Calculated transverse speed of sound and shear modulus for crystals of space group R-3m that contain oxygen

For 14 crystals of space group R-3m that contain oxygen, transverse speed of sound and shear modulus were calculated with PBEsol, using VASP. The table gives the results. The mean atomic mass is not a calculated result. It follows from the formula.

```
crystal     mean atomic mass (u)  transverse speed of sound (km/s)  shear modulus (GPa)
BaCdC2O6                   36.98                             2.212                 22.2
RbTlO2                     80.46                             1.933                 30.0
InAuO2                     85.95                             1.873                 34.1
CuRhO2                     49.61                             2.537                 46.0
KGaO2                      35.20                             3.576                 61.8
ZrGeO4                     37.98                             3.185                 63.8
CeSnO4                     53.80                             2.975                 65.1
AlGaCu2O4                  35.97                             3.518                 70.9
MgZn3Ge2O8                 35.26                             3.657                 76.0
LiCoO2                     24.47                             4.230                 92.1
Mg3Zn2O5                   28.37                             4.316                 92.4
Mg3ZnGe2O8                 29.40                             4.393                 92.8
Mg5Zn2O7                   26.02                             4.700                101.0
CoPtO2                     71.50                             3.046                109.2
```

The table shows a tendency: a higher transverse speed of sound goes mostly with a higher shear modulus. Against the trend, MgZn3Ge2O8 has a higher transverse speed of sound than CoPtO2, 3.657 km/s against 3.046 km/s, and a shear modulus that is lower, 76.0 GPa against 109.2 GPa. Averaged over the 4 crystals that contain magnesium, the shear modulus comes to 90.5 GPa. Over the others it comes to 59.5 GPa. 109.2 GPa for CoPtO2 is the highest shear modulus listed. The lowest is 22.2 GPa, for BaCdC2O6.